For 10 bismuth-doped crystals, the distance to the site's neighbours and change in volume per atom were computed with r2SCAN using VASP 6.6.1, and the results are collected in the following table.

| crystal | crystal structure | defect | mean distance to neighbours (Å) | change in volume (%) |
|---|---|---|---|---|
| MgSnSb2 | R3m | Bi-doped, cell of 28 atoms | 3.043 | 0.98 |
| TiZnO3 | R-3 | Bi-doped, cell of 40 atoms | 2.225 | 3.01 |
| Ga3CuAs2Te2 | P-4m2 | Bi-doped, cell of 32 atoms | 2.669 | 2.18 |
| Zn3SeS2 | P3m1 | Bi-doped, cell of 24 atoms | 2.609 | 2.69 |
| Si2Ge3C | Cm | Bi-doped, cell of 36 atoms | 2.313 | 2.34 |
| PbTe | rock salt | Bi-doped, cell of 32 atoms | 3.217 | -0.24 |
| MnRh2O4 | spinel | Bi-doped, cell of 28 atoms | 2.216 | 4.12 |
| Rb2SnCl6 | Fm-3m | Bi-doped, cell of 36 atoms | 2.599 | 1.50 |
| CoSi | R3 | Bi-doped, +1.6% biaxial strain in the (111) plane, cell of 32 atoms | 2.671 | 2.78 |
| TaPbS2 | P6_3/mmc | Bi-doped, cell of 32 atoms | 2.910 | 0.23 |

The changes in volume per atom range from -0.24 % for Bi-doped PbTe to 4.12 % for Bi-doped MnRh2O4. An inverse relation between change in volume per atom and distance to the site's neighbours is observed: a larger change in volume per atom mostly goes with a smaller distance to the site's neighbours. This does not hold for Bi-doped CoSi compared with Bi-doped Rb2SnCl6. With a larger change in volume per atom, 2.78 % versus 1.50 %, Bi-doped CoSi nonetheless has a larger distance to the site's neighbours, 2.671 Å versus 2.599 Å.